The minimum direct gaps shown here for 7 crystals that contain oxygen were obtained by calculation, with LDA as the method and Elk 10.4.9 as the program. Before these calculations, the structures had been relaxed with a different method, r2SCAN+rVV10. The mean atomic mass in the table is taken from the formula rather than from the calculations.

| crystal | structure | mean atomic mass (u) | minimum direct gap (eV) |
|---|---|---|---|
| SnO | Pmn2_1 | 67.35 | 2.05 |
| PbO | Pbcm | 111.60 | 2.23 |
| SrO | P4/nmm | 51.81 | 3.34 |
| NiO2 | CdI2 type | 30.23 | 0.99 |
| BaO | P4/nmm | 76.66 | 3.45 |
| GeO | P4/nmm | 44.31 | 1.77 |
| GeSnO2 | P4/nmm | 55.83 | 1.92 |

The largest minimum direct gap in the table belongs to BaO, at 3.45 eV, and the smallest to NiO2, at 0.99 eV. There is a tendency here: where the mean atomic mass is higher, the minimum direct gap is mostly larger as well. SnO does not fit this tendency: its mean atomic mass is higher than that of SrO (67.35 u against 51.81 u), yet its minimum direct gap is smaller (2.05 eV against 3.34 eV).